Maximum zone-centre phonon frequency without LO shift and effective electron mass of 14 crystals of three elements, from PBEsol calculations in the unnamed plane-wave code.

| crystal | structure | max. phonon at Γ, no LO shift (cm⁻¹) | electron mass (mₑ) |
|---|---|---|---|
| SrMgC4 | Cmmm | 1932.12 | 0.493 |
| GaBO3 | R-3c | 1236.40 | 0.575 |
| Ta3NbO10 | Amm2 | 1004.24 | 0.862 |
| HfSnO4 | Pmma | 945.80 | 0.800 |
| ZrSi5C6 | P3m1 | 894.10 | 0.845 |
| HfGeO4 | Cmmm | 794.04 | 0.335 |
| Zn2SiO4 | Pbam | 793.43 | 0.280 |
| CdRh2O4 | spinel | 604.72 | 0.504 |
| AlAuS2 | I-42d | 437.89 | 0.143 |
| GaCuS2 | I-42d | 356.43 | 0.125 |
| HfRhP | half-Heusler | 255.92 | 0.555 |
| NaAsSe2 | R-3m | 227.44 | 0.142 |
| Tl3SbSe3 | R3m | 196.39 | 0.272 |
| NaSbTe2 | P3m1 | 181.33 | 0.161 |

The highest maximum zone-centre phonon frequency without LO shift belongs to SrMgC4 at 1932.12 cm⁻¹, the lowest maximum zone-centre phonon frequency without LO shift to NaSbTe2 at 181.33 cm⁻¹. Where effective electron mass is larger, maximum zone-centre phonon frequency without LO shift is mostly higher as well.

For ZrSi5C6 the effective electron mass is larger than for SrMgC4 (0.845 mₑ, 0.493 mₑ), but the maximum zone-centre phonon frequency without LO shift is lower (894.10 cm⁻¹, 1932.12 cm⁻¹). Likewise, HfRhP has a larger effective electron mass than Zn2SiO4 (0.555 mₑ against 0.280 mₑ) but a lower maximum zone-centre phonon frequency without LO shift (255.92 cm⁻¹ against 793.43 cm⁻¹).